We ran LDA calculations in GPAW 26.7.0 for 13 crystals of space group Amm2 that contain oxygen. The table shows the resulting band gap and formation energy. The mean atomic mass is not a calculated result. It follows from the formula.

```
crystal,mean atomic mass (u),band gap (eV),formation energy (eV/atom)
CaTaNb2O6,50.3,0.000,-2.693
WMoO5,51.4,0.000,-2.395
TiWO5,44.5,0.000,-2.779
HfWO5,63.2,0.000,-2.942
WSnO5,54.6,0.000,-2.133
Sr2NbBiO6,57.3,0.736,-2.656
Ba2TiPbO6,62.6,0.831,-2.737
Sr2ScNbO6,40.9,1.399,-3.469
Mg3Zn5O8,33.0,1.484,-2.152
Sr2HfTiO6,49.8,2.606,-3.591
Ba2HfTiO6,59.7,2.690,-3.590
BaSrZr2O6,50.3,3.236,-3.663
SrCaHf2O6,58.1,3.815,-3.630
```

Crystals that contain tungsten (4 of them) average 0.000 eV in band gap, the rest 1.866 eV. Where the band gap is larger, the formation energy is usually lower.

Not all crystals follow this. Mg3Zn5O8 has a larger band gap than HfWO5, 1.484 eV against 0.000 eV. Its formation energy, -2.152 eV/atom, is still higher than the -2.942 eV/atom of HfWO5. Sr2NbBiO6 and TiWO5 are also an exception. Sr2NbBiO6 has the larger band gap (0.736 eV against 0.000 eV), but its formation energy is higher: -2.656 eV/atom against -2.779 eV/atom.

Measured band gaps are usually larger than those from LDA.